## Computed minimum direct gaps for crystals that contain magnesium

We calculated the minimum direct gaps of 9 crystals that contain magnesium with r2SCANh, using VASP, and collected the results in this table. Before these calculations, all structures had been relaxed with HSE06. No calculation is needed for the mean atomic mass, since the formula fixes it.

| crystal | minimum direct gap (eV) | mean atomic mass (u) |
|---|---|---|
| MgSnBiP (I2_12_12_1) | 0.7 | 96 |
| MgSnSbP (I2_12_12_1) | 1.2 | 74 |
| MgPbP2 (I-42d) | 1.2 | 73 |
| MgSnAsP (I2_12_12_1) | 1.8 | 62 |
| MgZn2CdS4 (I-42m) | 3.2 | 49 |
| MgBe2As2 (P-3m1) | 3.4 | 38 |
| MgBe2P2 (P-3m1) | 3.7 | 21 |
| Mg2C3 (Pnnm) | 3.6 | 17 |
| MgBe2N2 (P-3m1) | 6.7 | 14 |

Crystals with a larger minimum direct gap tend to have a lower mean atomic mass. Not every pair fits. The minimum direct gap of MgBe2P2 is larger than that of Mg2C3 (3.7 eV against 3.6 eV), and still the mean atomic mass of MgBe2P2 is higher (21 u against 17 u).